The table below lists the mean nearest-neighbour distance and elastic constant C13 of 12 crystals of space group P4/mmm that contain tungsten, all calculated with PET-OMAD-S in UPET.

```
crystal	mean nearest-neighbour distance (Å)	C13 (GPa)
TiAl6W	2.678	57.14
TaW2Mo	2.750	188.85
TiTaW2	2.753	179.30
CaHf2W2S6	2.498	53.73
SrHf2W2S6	2.504	51.44
Hf2W2PbS6	2.502	55.01
VWSi2Ge2	2.560	95.56
AlRh2W	2.606	175.45
BaHf2W2S6	2.511	51.83
NbAl6W	2.689	60.47
WMoSe6	2.438	33.49
Ti2PtW	2.705	159.72
```

The largest mean nearest-neighbour distance in the table belongs to TiTaW2 (2.753 Å). The smallest belongs to WMoSe6 (2.438 Å). As a rule, elastic constant C13 and mean nearest-neighbour distance move together in this table. A higher elastic constant C13 tends to come with a larger mean nearest-neighbour distance, though not in every case. An exception appears with CaHf2W2S6 and SrHf2W2S6. Although CaHf2W2S6 has the higher elastic constant C13 (53.73 GPa against 51.44 GPa), its mean nearest-neighbour distance of 2.498 Å is smaller than the 2.504 Å of SrHf2W2S6. The series CaHf2W2S6 2.498 Å, SrHf2W2S6 2.504 Å, BaHf2W2S6 2.511 Å changes only one element, moving down a group, and the mean nearest-neighbour distance increases every time.